Listed below are 13 crystals that contain zinc with their Poisson's ratio, maximum zone-centre phonon frequency without LO shift and formation energy. These are calculated values, obtained with PBEsol in SIESTA 5.4.2. The calculations do not establish that all of these crystals can be made. Some of them have so far been described only on paper.

| crystal | Poisson's ratio | max. phonon at Γ, no LO shift (cm⁻¹) | formation energy (eV/atom) |
|---|---|---|---|
| ZnHgSe2 (P3m1) | 0.4070 | 212.46 | -0.398 |
| ZnHgSe2 (P6_3mc) | 0.3622 | 224.65 | -0.385 |
| MgZnSe2 (P4/mmm) | 0.2425 | 243.91 | -0.857 |
| NaZn3 (Cu3Au type) | 0.2948 | 279.89 | 0.228 |
| ScZn2Ni (Heusler) | 0.3470 | 298.22 | -0.340 |
| ZnS (wurtzite) | 0.3041 | 337.13 | -0.904 |
| Zn4TeS3 (P3m1) | 0.3328 | 346.40 | -0.621 |
| ZnHg2S3 (P3m1) | 0.3994 | 349.40 | -0.549 |
| Lu2ZnS4 (spinel) | 0.3249 | 354.63 | -1.701 |
| ZnAlAsS (R3m) | 0.2824 | 408.91 | -0.595 |
| ZnCdSeO (I2_12_12_1) | 0.3970 | 483.33 | -0.867 |
| ZnGa4CdO8 (F-43m) | 0.3379 | 737.44 | -1.913 |
| Zn4WO7 (F-43m) | 0.3943 | 801.35 | -1.679 |

There is no evident connection between the formation energy and the Poisson's ratio among these crystals. The 3 crystals that contain mercury have a mean Poisson's ratio of 0.3895, the others one of 0.3258.